**Density and c-axis Drude plasma energy of crystals that contain boron**

The table below lists the density and c-axis Drude plasma energy of 17 crystals that contain boron, as calculated with PBE in VASP.

| crystal | structure | density (g/cm³) | c-axis Drude plasma energy (eV) |
|---|---|---|---|
| HfB2 | P6/mmm | 11.1 | 4.60 |
| BaIr2B2 | I4/mmm | 10.1 | 2.55 |
| TaNbB2 | R-3m | 10.1 | 4.20 |
| TiTaB2 | R-3m | 8.8 | 6.18 |
| LuNi2B2C | I4/mmm | 8.5 | 4.49 |
| ZrHfB2 | P4/mmm | 8.4 | 6.79 |
| LaRh2B2C | I4/mmm | 8.0 | 3.59 |
| LaCo2B2 | I4/mmm | 7.0 | 4.34 |
| BaRh2B2 | I4/mmm | 6.9 | 2.28 |
| LaNi2B2C | I4/mmm | 6.8 | 3.87 |
| YNi2B2C | I4/mmm | 6.1 | 4.08 |
| InBSbN | R3m | 6.1 | 1.62 |
| BaZn2B2 | I4/mmm | 5.5 | 3.19 |
| Sc2Ge2B | I4/mmm | 4.3 | 4.99 |
| Sc2BC2 | I4/mmm | 3.5 | 5.16 |
| AlB2 | P6/mmm | 3.1 | 10.26 |
| Sc2Si2B | I4/mmm | 2.8 | 4.97 |

Of all entries, the c-axis Drude plasma energy is highest for AlB2 and lowest for InBSbN, the values being 10.26 eV and 1.62 eV respectively. For this set of crystals, knowing the density gives little indication of the c-axis Drude plasma energy.